## Computed ionisation energy, band gap and electron affinity for films that contain arsenic

I calculated the ionisation energy, band gap and electron affinity of 10 films that contain arsenic with PBE+D3(BJ), running GPAW, and set out the values in the table below. The atomic positions and cell shapes are those obtained by an earlier relaxation with PBE.

```
crystal               crystal structure                    film  ionisation energy (eV)  band gap (eV)  electron affinity (eV)
GaInAsN(11-20)                      R3m                   5.6 Å                    4.59           0.17                    4.43
AlGaAsN(11-20)                     P3m1                   7.2 Å                    5.03           0.50                    4.53
Al2Ga2BiSb2As(11-20)                  –  9 Å, As at the surface                    4.72           0.70                    4.02
GaBAs2(11-20)                       R3m                   7.5 Å                    4.89           0.71                    4.18
Al3Sb2As(11-20)                    P3m1                   8.6 Å                    4.99           0.87                    4.12
AlGa2SbAs2(11-20)                  P3m1                   8.3 Å                    4.78           0.97                    3.80
Cd2AsCl(11-20)                     P3m1                   6.8 Å                    5.23           1.04                    4.19
AlGaInAs3(11-20)                   P3m1                   8.3 Å                    5.09           1.17                    3.92
Al5B5As2N8(11-20)                     –  7 Å, As at the surface                    5.23           1.43                    3.80
Ga2AsN(11-20)                      P3m1                   3.6 Å                    5.16           2.08                    3.08
```

Looking down the table, I see that the crystals with a larger band gap mostly show a smaller electron affinity. Consider Cd2AsCl(11-20) and Al2Ga2BiSb2As(11-20). The band gap is 1.04 eV for Cd2AsCl(11-20) and 0.70 eV for Al2Ga2BiSb2As(11-20), so Cd2AsCl(11-20) has the larger band gap. Its electron affinity, however, is larger: 4.19 eV, as against 4.02 eV. The band gap ranges from 0.17 eV for GaInAsN(11-20) to 2.08 eV for Ga2AsN(11-20).